Calculations with CHGNet 0.3.0+D3(BJ), run in the chgnet package, gave the surface energy and mean nearest-neighbour distance of 10 films with (001) faces, which are listed in the table.

\begin{tabular}{lrrrr}
\hline
crystal & crystal structure & film & surface energy (J/m²) & mean nearest-neighbour distance (Å) \\
\hline
BaTiAg2Se4(001) & I222 & 8.4 Å & 0.36 & 2.56 \\
RhSi(001) & P2\_13 & 4.7 Å & 1.29 & 2.44 \\
NaZnF3(001) & Pnma & 10.8 Å & 0.64 & 2.07 \\
GeSnO4(001) & P-42\_1m & 12.2 Å & 1.85 & 1.93 \\
HfTiO4(001) & C2/m & 6.5 Å & 0.67 & 1.90 \\
TaAlO4(001) & P2/c & 7.3 Å & 1.50 & 1.87 \\
SiGeO4(001) & P-42\_1m & 11.2 Å & 2.14 & 1.80 \\
CdSe2O5(001) & C2/c & 10.4 Å & 0.30 & 1.78 \\
Si2GeN4(001) & P2\_1/m & 13.6 Å & 1.98 & 1.75 \\
NaBF4(001) & Cmcm & 3.4 Å & 0.25 & 1.57 \\
\hline
\end{tabular}

No clear connection between the mean nearest-neighbour distance and the surface energy was found in this set. For CdSe2O5(001) and Si2GeN4(001), the mean nearest-neighbour distance was almost the same (1.78 Å and 1.75 Å), while the surface energy was clearly different (0.30 J/m² and 1.98 J/m²). SiGeO4(001) gave the highest surface energy of all the crystals listed (2.14 J/m²), and NaBF4(001) gave the lowest surface energy (0.25 J/m²).